# Results for copper vacancies in crystals that contain copper: defect formation energy and density of states near the Fermi level

We calculated defect formation energy and density of states near the Fermi level for 10 copper vacancies in crystals that contain copper with PBE. Quantum ESPRESSO 7.5 was used for all runs. The results are listed below.

| crystal | crystal structure | defect | defect formation energy (eV) | DOS within 0.4 eV of the Fermi level (states/eV per atom) |
|---|---|---|---|---|
| Ni2Cu | CdI2 type | Cu vacancy, cell of 26 atoms | 1.31 | 1.3 |
| CuPt3 | Cu3Au type | Cu vacancy, cell of 31 atoms | 0.71 | 0.9 |
| Co2CuS4 | spinel | Cu vacancy, cell of 27 atoms | 1.31 | 0.6 |
| Li2CuS2 | P-4m2 | Cu vacancy, cell of 29 atoms | 1.62 | 0.6 |
| TiNiCu | I4mm | Cu vacancy, cell of 26 atoms | 1.31 | 0.6 |
| Cr2CuS4 | spinel | Cu vacancy, cell of 27 atoms | 1.22 | 0.4 |
| Cu2NF | P-4m2 | Cu vacancy, cell of 31 atoms | 1.10 | 0.4 |
| SrCu5 | P6/mmm | Cu vacancy (6-fold site), +3% biaxial strain in the (0001) plane, cell of 35 atoms | 0.69 | 0.4 |
| Al2CuIr | Pmmm | Cu vacancy, −3% biaxial strain in the (100) plane, cell of 31 atoms | 0.33 | 0.3 |
| Al2NiCu | P4/mmm | Cu vacancy, cell of 31 atoms | 0.41 | 0.3 |

Of all crystals listed, the Cu vacancy in Li2CuS2 has the highest defect formation energy (1.62 eV) and the Cu vacancy in Al2CuIr the lowest (0.33 eV). Where the density of states near the Fermi level is higher, the defect formation energy is mostly higher too. The tendency does not hold for the Cu vacancy in Ni2Cu and the Cu vacancy in Li2CuS2. Here the Cu vacancy in Ni2Cu has the higher density of states near the Fermi level, 1.3 states/eV per atom against 0.6 states/eV per atom, but a lower defect formation energy, 1.31 eV against 1.62 eV. Averaged over the 3 crystals that contain sulfur, the defect formation energy is 1.38 eV. Over the remaining crystals it is 0.84 eV.

Each defect is neutral. Its energy assumes that atoms are exchanged with the pure elements.